Using VASP 6.6.1, the band gaps of the 17 crystals of space group I-42m collected in this table were computed with LAK. Prior to computing the properties, each structure was relaxed with r2SCAN. The column of mean atomic masses is derived from the formulas rather than computed.

| crystal | band gap (eV) | mean atomic mass (u) |
|---|---|---|
| BaHfAl2O6 | 4.00 | 47 |
| BaZrAl2O6 | 3.46 | 38 |
| BaTiAl2O6 | 1.88 | 34 |
| SrTiAl2O6 | 1.81 | 29 |
| TiAl2PbO6 | 1.18 | 41 |
| Zn2AgBO4 | 1.17 | 39 |
| ZrCdCu2Se4 | 1.14 | 81 |
| Ag3AsS4 | 1.08 | 66 |
| ZrZnCu2Se4 | 1.07 | 75 |
| Cu2ZnSnSe4 | 0.21 | 78 |
| Mo3P | 0.00 | 80 |
| W3P | 0.00 | 146 |
| TaW14Mo | 0.00 | 178 |
| Re3P | 0.00 | 147 |
| KScNb2O6 | 0.00 | 37 |
| CdAu2SnTe4 | 0.00 | 142 |
| Cu2HgSnSe4 | 0.00 | 95 |

The series BaTiAl2O6 1.88 eV, BaZrAl2O6 3.46 eV, BaHfAl2O6 4.00 eV shows a steady rise of the band gap as one element is exchanged for those below it in its group. There is a general tendency for the mean atomic mass to be lower where the band gap is larger. Compared with KScNb2O6, ZrCdCu2Se4 has a larger band gap (1.14 eV vs. 0.00 eV) and still a higher mean atomic mass (81 u vs. 37 u), contrary to the trend. The 3 crystals that contain barium have a mean band gap of 3.11 eV, compared with 0.55 eV for the rest.